Calculations with r2SCAN+rVV10 in the unnamed code provided the densities of states near the Fermi level of 8 crystals that contain arsenic, which are summarized in the table below. Before these calculations, all structures were relaxed with PBEsol. Only the mean atomic mass is not a calculated quantity here. It is fixed by the formula.

```
crystal      structure  mean atomic mass (u)  DOS within 0.2 eV of the Fermi level (states/eV per atom)
Li3Cu3AsP         P3m1                  39.7                                                       0.05
Al3AsN2           P3m1                  30.6                                                       0.19
Ga3AsN2           P3m1                  52.0                                                       0.11
In3AsN2           P3m1                  74.6                                                       0.15
Li3Ag3AsP         P3m1                  56.3                                                       0.03
Li3Au3AsP         P3m1                  89.7                                                       0.10
Zn3CrAs2Cl2       Cmm2                  58.6                                                       0.23
LaMnAs          P4/nmm                  89.6                                                       0.75
```

In this table, the density of states near the Fermi level and the mean atomic mass show no clear relation to each other. Crystals that contain phosphorus, of which there are 3, show a mean density of states near the Fermi level of 0.06 states/eV per atom, while the other crystals average 0.29 states/eV per atom. For Li3Cu3AsP 0.05 states/eV per atom, Li3Ag3AsP 0.03 states/eV per atom, Li3Au3AsP 0.10 states/eV per atom, where a single element is exchanged for heavier members of its group, the density of states near the Fermi level shows no steady trend. The highest density of states near the Fermi level in the table belongs to LaMnAs, at 0.75 states/eV per atom, and the lowest to Li3Ag3AsP, at 0.03 states/eV per atom.